Volume per atom and bulk modulus of crystals of four elements

This table gives volume per atom and bulk modulus for 9 crystals of four elements, all values calculated with MACE-MPA-0 in MACE 0.3.16.

```
crystal     structure  volume per atom (Å³)  bulk modulus (GPa)
VW2Si4Ge2          Cm                  13.9              213.04
Al5InWO12          P1                  10.0              184.50
Na3Ta2NbO9      P-3m1                  12.7              184.41
LuTiSO6          P312                  10.8              154.69
EuZnCdP2         P3m1                  21.7               61.67
GaTlCu2S4       I-42m                  21.0               61.52
SrZnSO           Cmcm                  18.1               58.73
ZnCd3SeS3        Amm2                  25.6               51.43
Na6SbPS8          P-4                  23.1               22.10
```

VW2Si4Ge2 has the highest bulk modulus in the table, at 213.04 GPa, and Na6SbPS8 the lowest, at 22.10 GPa. Crystals with a larger volume per atom generally have a lower bulk modulus. VW2Si4Ge2 departs from this: its volume per atom is larger than that of LuTiSO6 (13.9 Å³ against 10.8 Å³), yet its bulk modulus is higher (213.04 GPa against 154.69 GPa). A second deviation occurs between EuZnCdP2 and SrZnSO, where the larger volume per atom belongs to EuZnCdP2 (21.7 Å³ against 18.1 Å³) but the bulk modulus of EuZnCdP2, 61.67 GPa, is higher than that of SrZnSO, 58.73 GPa. Crystals that contain sulfur, 5 in number, average a bulk modulus of 69.69 GPa, the others 160.91 GPa.

Some of these crystals exist only on paper, and calculations of this kind cannot show whether all of them can be made.